Table of crystals of space group C222 with their maximum zone-centre phonon frequency without LO shift, mean nearest-neighbour distance and formation energy

The table below lists the maximum zone-centre phonon frequency without LO shift, mean nearest-neighbour distance and formation energy of 13 crystals of space group C222, all calculated with MACE-MPA-0 in MACE 0.3.16.

```
crystal      max. phonon at Γ, no LO shift (cm⁻¹)  mean nearest-neighbour distance (Å)  formation energy (eV/atom)
NbMo2Si6                                   408.39                                 2.56                     -0.5068
Ta2NbAl6                                   336.93                                 2.72                     -0.1860
Al8Cu2PtIr                                 332.23                                 2.57                     -0.4733
Al8CuPtIr2                                 326.48                                 2.58                     -0.5723
Hf2CoPd3Si4                                491.53                                 2.44                     -0.7241
NbW2Si6                                    425.17                                 2.56                     -0.3882
Al8Cu2PtRh                                 333.62                                 2.57                     -0.4798
CuSn8Sb                                    135.26                                 2.83                      0.0581
Zr2WMoSi8                                  370.97                                 2.60                     -0.3752
AuPdBi4Sb4                                 113.25                                 2.91                     -0.0345
Ta2VSi6                                    409.25                                 2.54                     -0.4691
ZrHf2TiSe8                                 201.96                                 2.60                     -1.1111
In8NiAu                                    152.43                                 2.74                     -0.0793
```

The maximum zone-centre phonon frequency without LO shift ranges from 113.25 cm⁻¹ for AuPdBi4Sb4 up to 491.53 cm⁻¹ for Hf2CoPd3Si4. Broadly, the crystals with a higher maximum zone-centre phonon frequency without LO shift are the ones with a smaller mean nearest-neighbour distance, though there are exceptions. One exception is Ta2NbAl6 compared with Al8CuPtIr2: the maximum zone-centre phonon frequency without LO shift of Ta2NbAl6 is higher (336.93 cm⁻¹ against 326.48 cm⁻¹), but its mean nearest-neighbour distance is larger, at 2.72 Å against 2.58 Å. Averaged over the 5 crystals that contain silicon, the maximum zone-centre phonon frequency without LO shift is 421.06 cm⁻¹, compared with 241.52 cm⁻¹ for the others.